For 6 crystals that contain gallium the Debye temperature and shear modulus were computed with PBE, using the unnamed plane-wave code, and the results are listed below.

```
crystal	structure	elastic Debye temperature (K)	shear modulus (GPa)
AlGaFe2	P4/mmm	512.45	90.1
Y3GaO6	R3	460.92	57.8
Ga2In2AsP3	Cmm2	324.18	37.0
Ga3As2P	P3m1	354.75	44.1
BeAlGaO4	P2_1/m	595.40	57.4
ScGaCu2O4	P-3m1	449.59	49.8
```

If you compare Debye temperatures and shear moduli, the crystals with the higher Debye temperatures mostly also have the higher shear moduli. An example that does not fit is BeAlGaO4 against AlGaFe2: 595.40 K against 512.45 K in Debye temperature, but 57.4 GPa against 90.1 GPa in shear modulus, so the shear modulus of BeAlGaO4 is lower. The highest Debye temperature in the table belongs to BeAlGaO4 (595.40 K), and the lowest to Ga2In2AsP3 (324.18 K).